Ionisation energy, electron affinity and minimum direct gap for a set of sheets that contain platinum

The table lists the ionisation energy, electron affinity and minimum direct gap of 9 sheets that contain platinum. All values were calculated with LDA in SIESTA.

| crystal | form | ionisation energy (eV) | electron affinity (eV) | minimum direct gap (eV) |
|---|---|---|---|---|
| PtSe2 | parallel, Se over Pt | 5.5 | 4.846 | 1.09 |
| PtSnSe2S2 | 3 layers | 5.6 | 5.061 | 0.92 |
| PtS2 | 2 layers | 5.7 | 5.072 | 1.04 |
| ZrPtSnSe6 | single layer | 5.8 | 5.176 | 0.97 |
| PtSnS4 | 3 layers | 5.9 | 5.237 | 0.77 |
| PtSeS | single layer | 6.0 | 4.641 | 1.62 |
| PdPtS4 | single layer | 6.4 | 5.253 | 1.25 |
| PtSn2S6 | single layer | 6.5 | 5.105 | 1.80 |
| PtO2 | single layer | 7.1 | 5.467 | 2.18 |

The minimum direct gap ranges from 0.77 eV for PtSnS4 to 2.18 eV for PtO2. Ionisation energy and minimum direct gap mostly rise together. A higher ionisation energy usually comes with a larger minimum direct gap. Compare PtSnS4 with PtSe2. The ionisation energy of PtSnS4 is higher, at 5.9 eV against 5.5 eV. But its minimum direct gap is smaller, at 0.77 eV against 1.09 eV.